## Table of electron affinity, mean nearest-neighbour distance and band gap for films that contain oxygen

Using CP2K with PBE, electron affinity, mean nearest-neighbour distance and band gap were computed for 9 films that contain oxygen, and these values make up the table below.

| crystal | crystal structure | film | electron affinity (eV) | mean nearest-neighbour distance (Å) | band gap (eV) |
|---|---|---|---|---|---|
| SiO2(0001) | P3_221 | 7.3 Å | 4.79 | 1.5914 | 3.8 |
| PbCO3(001) | Pnma | 17.1 Å | 2.69 | 1.5542 | 3.1 |
| HfTiO4(100) | C2 | 7.3 Å | 4.64 | 1.8797 | 3.0 |
| AlGaO3(100) | – | 12 Å, Al at the surface | 3.94 | 1.8626 | 2.9 |
| Ga2O3(0001) | R-3c | 9.0 Å | 4.44 | 1.9052 | 2.5 |
| HfSnO4(001) | P2/c | 10.6 Å | 4.12 | 2.0577 | 1.9 |
| SnO2(100) | rutile | 7.2 Å | 6.88 | 2.0664 | 1.2 |
| AlInCdO4(11-20) | R3m | 6.7 Å | 4.86 | 1.9815 | 1.2 |
| Ag4WO4(110) | I4/mmm | 9.9 Å | 4.10 | 2.0904 | 0.9 |

Of all entries, SiO2(0001) shows the largest band gap (3.8 eV), while Ag4WO4(110) shows the smallest (0.9 eV). Mean nearest-neighbour distance and band gap tend to move in opposite directions here, a larger mean nearest-neighbour distance mostly coming with a smaller band gap. Against the tendency, SiO2(0001) combines a larger mean nearest-neighbour distance than PbCO3(001) (1.5914 Å against 1.5542 Å) with a band gap that is larger (3.8 eV against 3.1 eV).